The table below lists the defect formation energy and maximum atomic spin moment of 12 point defects in crystals that contain nickel, all calculated with r2SCAN in the unnamed code.

| crystal | crystal structure | defect | defect formation energy (eV) | max. spin moment of an atom (μB) |
|---|---|---|---|---|
| FeNi | P4/mmm | O interstitial, cell of 33 atoms | 0.120 | 3.0 |
| Th2Ni17 | P6_3/mmc | Ni vacancy (14-fold site), cell of 37 atoms | 0.964 | 0.7 |
| MgNiO3 | R-3 | O vacancy, cell of 39 atoms | 2.429 | 0.8 |
| Ni | R-3m | Ni interstitial, cell of 28 atoms | 5.149 | 0.8 |
| Mn3Co2Ni7 | P2/m | Ni vacancy (site 2 of 5), cell of 23 atoms | 1.978 | 3.6 |
| Ni8Ge | I4/mmm | Ni vacancy (next to 2 Ge and 10 Ni), cell of 26 atoms | 1.084 | 0.6 |
| ScNiSb | half-Heusler | Sb vacancy, cell of 47 atoms | 5.345 | 0.1 |
| Fe2NiPt | Cmmm | Pt vacancy, cell of 31 atoms | 2.547 | 3.1 |
| Al6Co3NiRu2 | Pmmm | C interstitial, cell of 25 atoms | 2.755 | 0.8 |
| MnNiO3 | R-3 | Mn vacancy, cell of 39 atoms | 8.537 | 2.4 |
| CoNi9Pd2 | P4/mmm | Ni vacancy (site 2 of 4), cell of 47 atoms | 1.189 | 2.1 |
| FeCo8Ni3 | P-31m | Ni-on-Co antisite (next to 8 Co, 1 Fe and 3 Ni), cell of 36 atoms | 0.071 | 2.9 |

For these crystals, knowing the maximum atomic spin moment doesn't tell you much about the defect formation energy. Splitting the table helps here: 3 crystals contain iron, with a mean maximum atomic spin moment of 3.0 μB, while the others average 1.3 μB. The defect energies are for neutral defects, with atoms taken from or given to the pure elements.